Poisson's ratio, transverse speed of sound and elastic constant C11 for a set of crystals that contain phosphorus

This table holds the Poisson's ratio, transverse speed of sound and elastic constant C11 of 14 crystals that contain phosphorus. All values were computed in MACE at the MACE-MPA-0 level.

```
crystal       structure  Poisson's ratio  transverse speed of sound (km/s)  C11 (GPa)
ScP           rock salt             0.21                             4.683     239.64
La2P             I4/mmm             0.27                             2.337     100.00
GaBAsP              R3m             0.27                             3.264     159.06
Ga7As3P4            R3m             0.27                             2.973     133.80
Co2P       antifluorite             0.29                             3.723     382.71
In8AsP7              R3             0.30                             2.261      87.40
AlGaIn2P4         P-42m             0.30                             3.106     115.67
Al4AsP3           I-42m             0.30                             4.008     130.47
LuCoCuP2          I-4m2             0.30                             2.785     249.35
InP           rock salt             0.30                             2.526     145.96
GaIn2AsP2         I-4m2             0.31                             2.446     106.64
In4AsP3            R-3m             0.31                             2.331     117.39
In8As4P3N           R3m             0.33                             2.130      98.31
CuSnP2            I-42d             0.34                             2.228      80.06
```

Crystals with a higher transverse speed of sound mostly have a higher elastic constant C11 as well, though not in every case. This does not hold for Al4AsP3 against LuCoCuP2. With 4.008 km/s its transverse speed of sound is higher than the 2.785 km/s of LuCoCuP2, but its elastic constant C11 is lower: 130.47 GPa compared with 249.35 GPa.

Whether every crystal listed here can actually be made is not something these calculations tell us. Some are known only on paper.